**Data set on crystals of three elements: formation energy, density, degree of spin polarisation near the Fermi level and net spin moment per atom**

Listed below are 10 crystals of three elements and their formation energy, density, degree of spin polarisation near the Fermi level and net spin moment per atom, each computed in VASP 6.6.1 with PBEsol.

| crystal | structure | formation energy (eV/atom) | density (g/cm³) | degree of spin polarisation (%) | net moment per atom (μB) |
|---|---|---|---|---|---|
| NaSmO2 | P6_3/mmc | -2.4016 | 4.79 | 99.74 | 1.250 |
| GdScIn | P6_3/mmc | -0.3835 | 6.96 | 55.27 | 2.605 |
| AlCoNi | I4mm | -0.3060 | 7.18 | 54.29 | 0.240 |
| GaFe2P | P2_1 | -0.3977 | 7.75 | 64.65 | 0.496 |
| TaVP2 | P4/mmm | -0.4919 | 8.18 | 28.90 | 0.212 |
| MnFe5Co4 | P4/mmm | 0.0108 | 8.67 | 23.66 | 2.081 |
| FeCo2Sn3 | Cmmm | -0.1086 | 8.83 | 59.57 | 0.268 |
| Co3Ni4Cu | P3m1 | 0.0261 | 9.38 | 71.40 | 0.936 |
| PrTl2Cd | Heusler | -0.2595 | 10.79 | 77.52 | 0.576 |
| Ta2FeRu | P4/mmm | -0.2556 | 14.62 | 38.43 | 0.340 |

The formation energies range from -2.4016 eV/atom for NaSmO2 to 0.0261 eV/atom for Co3Ni4Cu. When the crystals are compared in pairs, the one with the higher formation energy usually also has the higher density. A counterexample is MnFe5Co4, whose formation energy (0.0108 eV/atom) is higher than that of PrTl2Cd (-0.2595 eV/atom) but whose density (8.67 g/cm³) is lower than the value for PrTl2Cd (10.79 g/cm³). A further exception is found for GdScIn and TaVP2: GdScIn has the higher formation energy (-0.3835 eV/atom against -0.4919 eV/atom), yet its density is lower than that of TaVP2 (6.96 g/cm³ against 8.18 g/cm³). Separating the 4 crystals that contain cobalt from the others gives mean formation energies of -0.0944 eV/atom and -0.6983 eV/atom, respectively.